## The outward shift of the neighbours and maximum shift of a host atom of arsenic vacancies from calculation

The table lists the outward shift of the neighbours and maximum shift of a host atom of 14 arsenic vacancies, calculated with PBEsol in VASP.

| crystal | crystal structure | defect | mean outward shift of neighbours (Å) | max. shift of a host atom (Å) |
|---|---|---|---|---|
| B5SbAs4 | R3m | As vacancy (site 2 of 4), cell of 29 atoms | 0.149 | 0.186 |
| TaAs2 | C2/m | As vacancy (5-fold site), −0.8% biaxial strain in the (010) plane, cell of 35 atoms | 0.026 | 0.121 |
| MgSnAs2 | I-42d | As vacancy, cell of 31 atoms | -0.027 | 0.378 |
| TaAs | WC type | As vacancy, cell of 35 atoms | -0.028 | 0.068 |
| Ga4AsN3 | P-43m | As vacancy, cell of 31 atoms | -0.209 | 0.209 |
| Al3Ga2InAs6 | Pm | As vacancy (site 5 of 6), cell of 23 atoms | -0.213 | 0.519 |
| AlInAs2 | R3m | As vacancy (next to 1 Al and 3 In), cell of 31 atoms | -0.240 | 0.331 |
| Al3In2As5 | R3m | As vacancy (site 1 of 5), cell of 29 atoms | -0.241 | 0.468 |
| GaInAsN | P3m1 | As vacancy (next to 4 In), cell of 31 atoms | -0.247 | 0.348 |
| Al6SbAs5 | P31m | As vacancy (site 1 of 2), cell of 35 atoms | -0.269 | 0.689 |
| In3SbAs2 | I-4m2 | As vacancy, cell of 29 atoms | -0.281 | 0.588 |
| GaIn4SbAs4 | R3m | As vacancy (site 3 of 4), cell of 29 atoms | -0.325 | 0.527 |
| Ga5InSb4As2 | P3m1 | As vacancy (next to 1 Ga and 3 In), cell of 35 atoms | -0.501 | 0.599 |
| Ga4SbAs2P | Pmm2 | As vacancy (site 2 of 2), cell of 31 atoms | -0.503 | 0.770 |

The outward shift of the neighbours tended to fall as the maximum shift of a host atom rose. Against this tendency, the maximum shift of a host atom of the As vacancy in Al3Ga2InAs6 (0.519 Å) exceeded that of the As vacancy in GaInAsN (0.348 Å), while the outward shift of the neighbours of the As vacancy in Al3Ga2InAs6, at -0.213 Å, was larger than that of the As vacancy in GaInAsN, at -0.247 Å. Averaged over the 6 crystals that contain antimony, the maximum shift of a host atom was 0.560 Å. The remaining crystals averaged 0.305 Å.